## Tabulated minimum direct gaps for crystals that contain tin

Calculated values of the minimum direct gaps are given below for 12 crystals that contain tin. They were obtained with G0W0@PBEsol, using VASP 6.6.1. Prior to these calculations, the structures had been relaxed with PBE. No calculation enters the mean atomic mass, which is fixed by the formula of each crystal.

| crystal | structure | mean atomic mass (u) | minimum direct gap (eV) |
|---|---|---|---|
| ScAuSn | half-Heusler | 120.2 | 1.4 |
| HfNiSn | half-Heusler | 118.6 | 1.8 |
| ScTaPd2Sn2 | R3m | 112.7 | 1.4 |
| TiSnPb2O6 | R3m | 67.7 | 3.7 |
| RbSnCl3 | cubic perovskite | 62.1 | 1.7 |
| HfSnO4 | Cmmm | 60.2 | 3.7 |
| SrSnO3 | P4/mbm | 50.9 | 3.2 |
| GeSnO4 | Cmmm | 42.6 | 2.1 |
| TiGe2SnO6 | R3m | 40.8 | 3.5 |
| TiSnO4 | Pnc2 | 38.4 | 4.2 |
| Ti2SnO6 | C222 | 34.5 | 5.6 |
| Si5SnC6 | R3 | 27.6 | 3.5 |

A mean minimum direct gap of 4.2 eV is obtained for the 4 crystals that contain titanium, as compared with 2.4 eV for the others. In general, a higher mean atomic mass is accompanied by a smaller minimum direct gap, although the relation is not strict. An exception is provided by TiSnPb2O6 and GeSnO4. The mean atomic mass is higher for TiSnPb2O6, at 67.7 u compared with 42.6 u, yet the minimum direct gap of TiSnPb2O6 is larger, at 3.7 eV compared with 2.1 eV.